We start from a table of 8 bismuth-doped crystals. For each one it gives the change in volume per atom and distance to the site's neighbours, as calculated with PBEsol in VASP.

```
crystal,crystal structure,defect,change in volume (%),mean distance to neighbours (Å)
Sn4Pb2Se3S3,Pm,"Bi-doped, cell of 24 atoms",1.297,3.055
Sn3N4,Fd-3m,"Bi-doped, cell of 28 atoms",2.348,2.220
VCr2O6,P4_2/mnm,"Bi-doped, cell of 36 atoms",3.875,2.114
Si7Ge3Sn2,P3m1,"Bi-doped, cell of 36 atoms",0.622,2.652
La5Sb3,P6_3/mcm,"Bi-doped, cell of 32 atoms",0.385,3.389
Cu2HgSiTe4,I-42m,"Bi-doped, cell of 32 atoms",0.379,2.677
SnS2,I-42d,"Bi-doped, cell of 30 atoms",1.118,2.603
Si3Sn,P3m1,"Bi-doped, cell of 36 atoms",0.637,2.656
```

- In this set, no crystal has a change in volume per atom above that of Bi-doped VCr2O6 (3.875 %), and none has one below that of Bi-doped Cu2HgSiTe4 (0.379 %).
- If we order the crystals by distance to the site's neighbours, the change in volume per atom mostly falls along the list.
- Check Bi-doped Sn4Pb2Se3S3 and Bi-doped Si7Ge3Sn2 for yourself. Bi-doped Sn4Pb2Se3S3 has the larger distance to the site's neighbours (3.055 Å, against 2.652 Å for Bi-doped Si7Ge3Sn2), yet its change in volume per atom (1.297 %) is larger than that of Bi-doped Si7Ge3Sn2 (0.622 %).
- The 3 crystals that contain silicon have a mean change in volume per atom of 0.546 %. The others have a mean of 1.805 %.